**Calculated volume per atom and density of crystals of space group P6_3/mmc that contain scandium**

The volume per atom and density of 11 crystals of space group P6_3/mmc that contain scandium were calculated with PET-MAD-S 1.6 in UPET 0.3.1, and the results are collected in the following table.

```
crystal  volume per atom (Å³)  density (g/cm³)
MgSc2                    24.5            2.575
Sc2Al                    21.3            3.039
CuScO2                   12.7            4.591
RbScO2                   14.7            4.596
Sc2In                    23.1            4.909
ScInO3                   12.8            5.401
ScZn3                    16.1            6.206
ScBiO3                   15.3            6.536
Sc2Pb                    23.4            7.014
Sc2Tl                    23.2            7.034
ScTaN2                   10.7            9.823
```

With 9.823 g/cm³, ScTaN2 has the highest density of all entries, whereas the density of MgSc2, 2.575 g/cm³, is the lowest. Volume per atom and density do not appear to be related in any clear way here. The density is the mean atomic mass divided by the volume per atom. With the mass in u and the volume in Å³, multiplying by 1.6605 gives the density in g/cm³.